### Band gap, formation energy and volume per atom: results for crystals that contain aluminium

For 11 crystals that contain aluminium, we calculated band gap, formation energy and volume per atom with revPBE+D3 in SIESTA. The results are in the table. The column with mean atomic mass needs no calculation. The formula fixes it.

```
crystal    structure  mean atomic mass (u)  band gap (eV)  formation energy (eV/atom)  volume per atom (Å³)
Al2O3           C2/m                  20.4            4.6                     -2.9693                   9.5
Al4GeO8         C2/m                  23.7            3.7                     -2.7023                  10.1
Al3GaO6           Cm                  24.7            3.7                     -2.6822                   9.8
AlGaO3          C2/m                  28.9            3.0                     -2.4093                  10.1
AlGa3O6           Cm                  33.2            2.5                     -2.1090                  10.5
AlInO3            Cm                  38.0            1.9                     -2.1033                  11.3
Al5SbP4          I-4                  38.1            1.4                     -0.5423                  22.1
Al5BiP4          I-4                  46.8            1.3                     -0.4765                  22.4
Al2SbP            Cm                  51.7            0.9                     -0.3737                  24.7
Al4Sb2AsP         Cm                  57.2            1.0                     -0.3456                  25.5
Al2SbAs           Cm                  62.7            1.1                     -0.3212                  26.3
```

Across the table, the formation energy ranges from -2.9693 eV/atom for Al2O3 to -0.3212 eV/atom for Al2SbAs. Every crystal holds the same rank in mean atomic mass as in formation energy. Of the crystals, 6 contain oxygen. Their mean formation energy is -2.4959 eV/atom, against -0.4119 eV/atom for the others.

Measured band gaps are usually larger than those from revPBE+D3.